Here, 9 crystals of two elements are listed with their transverse speed of sound and density. Each value was computed with vdW-DF-C09 in SIESTA.

| crystal | structure | transverse speed of sound (km/s) | density (g/cm³) |
|---|---|---|---|
| Ni3Si | Cu3Au type | 3.69 | 8.1 |
| VRh3 | Cu3Au type | 3.93 | 11.2 |
| RhW | WC type | 2.67 | 16.2 |
| WO3 | P4/nmm | 3.81 | 6.9 |
| LaAu | CsCl type | 1.25 | 11.2 |
| WO3 | Cmcm | 3.15 | 6.9 |
| RuW | WC type | 2.85 | 16.1 |
| PdSe2 | Pa-3 | 1.85 | 7.3 |
| ZnO | zinc blende | 2.02 | 5.7 |

Knowing the transverse speed of sound of a crystal in this table does not help much to guess its density.